**Calculated values: minimum direct gaps of crystals that contain lead**

We calculated the minimum direct gaps of 7 crystals that contain lead with PBE in Quantum ESPRESSO. The table collects the results. Prior to these calculations, the structures were relaxed with PBEsol. The mean atomic mass is not computed but derived from the chemical formula.

| crystal | structure | minimum direct gap (eV) | mean atomic mass (u) |
|---|---|---|---|
| PbS | rock salt | 0.3 | 120 |
| WPbSe4 | I4_1/a | 0.6 | 118 |
| Pb2SeS | P-4m2 | 0.9 | 131 |
| CsPbBr3 | cubic perovskite | 1.5 | 116 |
| CaTi2PbO6 | R3m | 2.5 | 44 |
| PbZrO3 | P4mm | 2.7 | 69 |
| HfPbO3 | P4mm | 2.7 | 87 |

Where the minimum direct gap is larger, the mean atomic mass is mostly lower. One exception is HfPbO3, whose minimum direct gap (2.7 eV) is larger than that of CaTi2PbO6 (2.5 eV) while its mean atomic mass (87 u) is higher than that of CaTi2PbO6 (44 u). Averaged over the 3 crystals that contain oxygen, the minimum direct gap is 2.6 eV. The remaining crystals average 0.8 eV.